Crystals of space group I4_1/amd: band gaps

Using GPAW with TASK, we computed the band gaps of 11 crystals of space group I4_1/amd. The table summarizes the results. Geometries were relaxed with PBEsol before the runs reported here. Mean atomic masses come from the chemical formulas, not from the calculations.

| crystal | band gap (eV) | mean atomic mass (u) |
|---|---|---|
| ZrO2 | 5.211 | 41.07 |
| MgHfN2 | 1.635 | 57.70 |
| TiO2 | 2.991 | 26.62 |
| HfZnN2 | 1.810 | 67.97 |
| CaHfN2 | 0.961 | 61.65 |
| SiO2 | 8.579 | 20.03 |
| ZnCr2O4 | 2.252 | 33.34 |
| ScPO4 | 5.894 | 23.32 |
| SnO2 | 3.261 | 50.24 |
| YPO4 | 7.847 | 30.65 |
| GeO2 | 3.885 | 34.88 |

In this set, the band gap is largest for SiO2 (8.579 eV) and smallest for CaHfN2 (0.961 eV). Broadly, a larger band gap goes with a lower mean atomic mass in this set. Compare ZrO2 and TiO2: ZrO2 has the larger band gap, 5.211 eV against 2.991 eV, yet its mean atomic mass of 41.07 u is higher than the 26.62 u found for TiO2. The series SiO2 8.579 eV, GeO2 3.885 eV, SnO2 3.261 eV shows the band gap going down at each step down the group. For the 8 crystals that contain oxygen, the mean band gap is 4.990 eV, compared with 1.469 eV for all other entries.